The table lists the net spin moments per atom of 18 crystals that contain osmium, calculated with r2SCAN in VASP. Geometries were taken from a prior relaxation with PBE+U. The mean atomic mass is not a result of the calculations but follows directly from the chemical formula.

```
crystal       structure  net moment per atom (μB)  mean atomic mass (u)
Ca3MnOs2O9         Cmcm                     0.001                    47
V2OsReO8         P2_1/m                     0.250                    51
Li2Cr3OsO8          R3m                     0.000                    35
Sr4VOsO8           Cmmm                     0.178                    51
MnAgOsO4         P4_122                     0.799                    60
La4Fe2Os4O19       I222                     0.276                    60
Ba3MnOs2O9         P3m1                     0.349                    66
Cr6OsO12            R-3                     0.947                    37
Ca2FeOsO6        P2_1/c                     0.200                    42
Sr3MnOs2O9         Cmcm                     0.000                    56
FeOs2O6          P2_1/c                     0.000                    59
Ba2NiOsO6         P-3m1                     0.400                    62
LiCoOsO4         P4_122                     0.438                    46
La5MnOs3O16         P-1                     0.077                    63
Ca2CoOsO6        P2_1/c                     0.300                    43
FeOsO4             C2/m                     0.528                    52
Li4FeOsO6            C2                     0.167                    31
CrOsO4             C2/m                     0.263                    51
```

MnAgOsO4 (60 u) and FeOs2O6 (59 u) are nearly matched in mean atomic mass. Their net spin moment per atom, by contrast, is 0.799 μB and 0.000 μB, respectively. No clear relation between mean atomic mass and net spin moment per atom is apparent in this table.